For 18 crystals of space group R-3m, I give the minimum optical phonon frequency, elastic constant C13 and bulk modulus below. These are calculated values, obtained with MACE-MPA-0 as implemented in MACE.

| crystal | min. optical phonon at Γ (cm⁻¹) | C13 (GPa) | bulk modulus (GPa) |
|---|---|---|---|
| K4TeSe | 44 | 8.34 | 12 |
| Eu2Al3In | 88 | 18.53 | 46 |
| Sn7Se5S2 | 13 | 42.58 | 50 |
| Hg2SeS | -112 | 47.06 | 60 |
| MgZr4O8 | -65 | 50.47 | 104 |
| NaCu3O2 | 36 | 58.87 | 71 |
| Zn12WMo | 61 | 77.09 | 130 |
| Ge5SnN8 | 125 | 84.16 | 193 |
| Mg3ZnSn2O8 | 137 | 93.78 | 150 |
| TaNbGe2 | 98 | 127.52 | 145 |
| Hf2BC | 111 | 145.59 | 208 |
| CoPdIr2Si8 | 42 | 153.10 | 166 |
| CrAl2B6 | 193 | 157.47 | 278 |
| Ti4VN5 | 125 | 166.29 | 240 |
| Zr2Ti2CN3 | 118 | 172.03 | 258 |
| Pt3Ru2 | 50 | 174.28 | 279 |
| TaCrC2 | 54 | 187.10 | 279 |
| Zr2Hf2SnO10 | 71 | 210.22 | 242 |

Of all entries, Zr2Hf2SnO10 shows the highest elastic constant C13, 210.22 GPa. At the other end is K4TeSe, with 8.34 GPa. Crystals with a higher elastic constant C13 mostly have a higher bulk modulus as well, though not in every case. I note an exception in TaNbGe2 and Ge5SnN8. The elastic constant C13 is 127.52 GPa for TaNbGe2 and 84.16 GPa for Ge5SnN8, and the bulk modulus is 145 GPa and 193 GPa, so the bulk modulus of TaNbGe2 is lower.

I report imaginary phonon frequencies with a minus sign. A structure that has one is not stable in the form shown.